## Calculated densities for crystals that contain silver

We use VASP to calculate, with PBEsol, the densities of 14 crystals that contain silver. The table collects the results. The column of mean atomic mass needs no calculation. We read it off the formula.

| crystal | mean atomic mass (u) | density (g/cm³) |
|---|---|---|
| NiAg4PdSn2 (P-4m2) | 104.25 | 10.322 |
| NbAg2AsO6 (R32) | 47.96 | 5.790 |
| TlAgS2 (I-42d) | 94.09 | 6.274 |
| AlCo2Ag3 (P2/m) | 78.08 | 9.220 |
| NiCu4AgSn2 (R3m) | 82.27 | 9.498 |
| AlAg (CsCl type) | 67.43 | 6.931 |
| LiCuAgS2 (C2/m) | 48.50 | 4.384 |
| Li2CuAgS2 (P-6m2) | 41.57 | 4.421 |
| SrAg4SbP (R3m) | 95.98 | 7.656 |
| Cu2Ag3AuSn2 (Amm2) | 110.64 | 10.862 |
| Cu7Ag4AuSn4 (P-43m) | 96.76 | 10.188 |
| YAg2P2 (I4/mmm) | 73.32 | 6.820 |
| Ag2HgSnSe2S2 (C2) | 94.64 | 6.144 |
| AgAuPd2Sn2 (P-3m1) | 125.85 | 11.871 |

On the whole, the crystals with the higher mean atomic mass also have the higher density. Compare Ag2HgSnSe2S2 and AlCo2Ag3. The mean atomic mass of Ag2HgSnSe2S2 is higher, 94.64 u against 78.08 u, but its density is lower: 6.144 g/cm³ against 9.220 g/cm³. Ag2HgSnSe2S2 has heavier atoms, yet it is the less dense of the two. The reason is that its atoms take up more room, 25.58 Å³ against 14.06 Å³ for AlCo2Ag3. Density is the mean atomic mass divided by the volume per atom, so the extra volume outweighs the extra mass. AgAuPd2Sn2 has the highest density in the table, 11.871 g/cm³, and LiCuAgS2 has the lowest density, 4.384 g/cm³.